Films with (010) faces: band gap and ionisation energy

Below are the band gap and ionisation energy for 13 films with (010) faces. All values were calculated with PBE using GPAW 26.7.0.

```
crystal          crystal structure                     film  band gap (eV)  ionisation energy (eV)
ZrO2(010)                        –   8 Å, Zr at the surface            2.0                   3.687
Si7Ge(010)                    Cmm2          9.5 Å, H-capped            0.7                   4.579
GeSnS2(010)                     Cm                    5.9 Å            0.7                   4.671
Al3SbAs2(010)                 Imm2                   18.8 Å            0.6                   4.853
BiSbTe2Se(010)                  Cm                    4.2 Å            1.5                   5.044
Al2GaSbAs2(010)                 Cm                    8.4 Å            1.0                   5.082
Ti2SiTe6(010)                 C2/m                    7.3 Å            0.4                   5.198
Al2In2BP5(010)                  Cm                    7.7 Å            1.2                   5.419
Al4As3F3(010)                   Cm                    5.9 Å            1.2                   5.527
MgZn2O3(010)                     –  15 Å, Zn at the surface            1.6                   6.097
AlInO3(010)                     Cc                   12.3 Å            2.1                   6.511
Ag2O3(010)                    Fdd2                    9.7 Å            0.2                   6.601
ZrHf3O8(010)                  Cmmm                   10.4 Å            2.8                   6.942
```

The ionisation energy and the band gap show no clear relation in this table. At the top of the range of band gap is ZrHf3O8(010) with 2.8 eV. At the bottom is Ag2O3(010) with 0.2 eV.